Density of states near the Fermi level and formation energy were calculated for 8 crystals of space group I-4m2 with PBE in Quantum ESPRESSO and are collected below. Mean atomic mass is not a calculated result. It follows from the formula.

| crystal | mean atomic mass (u) | DOS within 0.2 eV of the Fermi level (states/eV per atom) | formation energy (eV/atom) |
|---|---|---|---|
| CoNiB2 | 34.8 | 0.327 | -0.294 |
| CaNiPCl | 41.3 | 0.640 | -0.710 |
| CoPdB2 | 46.7 | 0.298 | -0.131 |
| Ge4C | 60.5 | 0.094 | 0.431 |
| CoPtB2 | 68.9 | 0.275 | -0.070 |
| HfNiRuSi2 | 78.9 | 0.477 | -0.722 |
| In3Sb2N | 100.3 | 0.332 | 0.219 |
| Ge5SnPb4 | 131.1 | 0.195 | 0.215 |

Of all entries, Ge4C has the highest formation energy and HfNiRuSi2 the lowest (0.431 eV/atom and -0.722 eV/atom). Where the density of states near the Fermi level is higher, the formation energy is mostly lower. In3Sb2N and CoPdB2 go against the trend. Density of states near the Fermi level: 0.332 states/eV per atom and 0.298 states/eV per atom. Formation energy: 0.219 eV/atom and -0.131 eV/atom, so the formation energy of In3Sb2N is higher. Density of states near the Fermi level is almost the same for CoNiB2 and In3Sb2N, 0.327 states/eV per atom and 0.332 states/eV per atom. Formation energy differs clearly: -0.294 eV/atom and 0.219 eV/atom.